Table: band gap and electron affinity for sheets that contain selenium

I calculated the band gap and electron affinity of 11 sheets that contain selenium with SCAN in GPAW 26.7.0. The results are in the table. These values rest on structures relaxed with PBE.

| crystal | band gap (eV) | electron affinity (eV) |
|---|---|---|
| Ga3Se2S | 2.4 | 3.829 |
| GaSe | 2.2 | 3.894 |
| Pt3Se4S2 | 1.8 | 4.415 |
| InSe | 1.7 | 4.513 |
| WMoSe2S2 | 1.6 | 4.130 |
| MoSe2 | 1.5 | 4.020 |
| ZrHf2SeS5 | 1.3 | 5.140 |
| Hf2SnSeS5 | 1.1 | 5.549 |
| AlGaIn2Te2Se2 | 0.7 | 4.548 |
| Hf2TiSeS5 | 0.7 | 5.577 |
| MnBiSbSe4 | 0.6 | 4.721 |

- The electron affinity is largest for Hf2TiSeS5 (5.577 eV) and smallest for Ga3Se2S (3.829 eV).
- As a tendency, a larger band gap goes with a smaller electron affinity.
- Pt3Se4S2 and MoSe2 go against this. The band gap of Pt3Se4S2 is larger (1.8 eV against 1.5 eV), but its electron affinity is larger (4.415 eV against 4.020 eV).
- Averaged over the 3 crystals that contain hafnium, the electron affinity is 5.422 eV, against 4.259 eV for the rest.